This memo collects calculated change in volume per atom, distance to the site's neighbours and substitution energy for 19 point defects in crystals that contain silicon. The calculations were run with PET-OMat-S in UPET.

| crystal | crystal structure | defect | change in volume (%) | mean distance to neighbours (Å) | substitution energy (eV) |
|---|---|---|---|---|---|
| Si2GeN4 | Cc | V-doped, cell of 28 atoms | 1.9 | 1.8696 | 1.50 |
| NbSiC2 | P3m1 | Sc-doped, cell of 32 atoms | 0.6 | 2.1640 | -0.50 |
| CoNi3Si8 | Cmmm | Fe-doped, cell of 24 atoms | -0.7 | 2.3011 | -0.20 |
| Si3Ge | P-4m2 | P-doped, cell of 32 atoms | -0.6 | 2.3616 | 0.10 |
| Si2Ge | P3m1 | P-doped, cell of 24 atoms | -0.7 | 2.3824 | 0.18 |
| Si5Ge2Sn | P3m1 | Ga-doped, cell of 32 atoms | 0.0 | 2.4163 | 0.04 |
| Pd2Si | antifluorite | As-doped, cell of 24 atoms | 1.3 | 2.5452 | 1.15 |
| CoNi2RuSi8 | P4/mmm | Au-doped, cell of 24 atoms | 3.3 | 2.5468 | 1.61 |
| Si2GeSn | R3m | Al-doped, cell of 28 atoms | 0.7 | 2.5798 | 0.33 |
| Si2Ge3Sn | P3m1 | As-doped, cell of 24 atoms | 0.3 | 2.5944 | -0.11 |
| Co2PdPtSi2 | P-4m2 | Zn-doped, cell of 24 atoms | -0.1 | 2.6353 | 0.87 |
| Ni2Si | Pnma | Ag-doped, cell of 24 atoms | 3.2 | 2.6368 | 1.88 |
| W2MoSi6 | Immm | Zn-doped, cell of 27 atoms | 0.5 | 2.6514 | 1.13 |
| Si4Ge | Imma | Bi-doped, cell of 30 atoms | 2.3 | 2.6597 | 1.64 |
| HfSiS | P4/nmm | Ti-doped, −1% biaxial strain in the (001) plane, cell of 24 atoms | -0.5 | 2.6846 | 0.46 |
| WSi2 | I4/mmm | Mg-doped, cell of 48 atoms | 0.8 | 2.6933 | 2.97 |
| Ta2Si | I4/mcm | Au-doped, cell of 24 atoms | 1.9 | 2.6956 | 2.16 |
| Pt3IrSi4 | Pm | Sb-doped, cell of 32 atoms | 2.3 | 2.7282 | 1.69 |
| Ti2WMoSi4 | Pmm2 | Zr-doped, cell of 32 atoms | 1.6 | 2.8484 | 0.43 |

The substitution energy and the change in volume per atom mostly move in the same direction. A crystal with a higher substitution energy usually also has a larger change in volume per atom. Comparing P-doped Si2Ge with Sc-doped NbSiC2 shows an exception. The substitution energy of P-doped Si2Ge is higher (0.18 eV against -0.50 eV), while its change in volume per atom is smaller (-0.7 % against 0.6 %). The substitution energy ranges from -0.50 eV for Sc-doped NbSiC2 to 2.97 eV for Mg-doped WSi2. Averaged over the 3 crystals that contain tin, the substitution energy is 0.09 eV, compared with 1.07 eV for the rest.

All defects considered here are neutral. Their energies refer to atoms exchanged with the pure elements.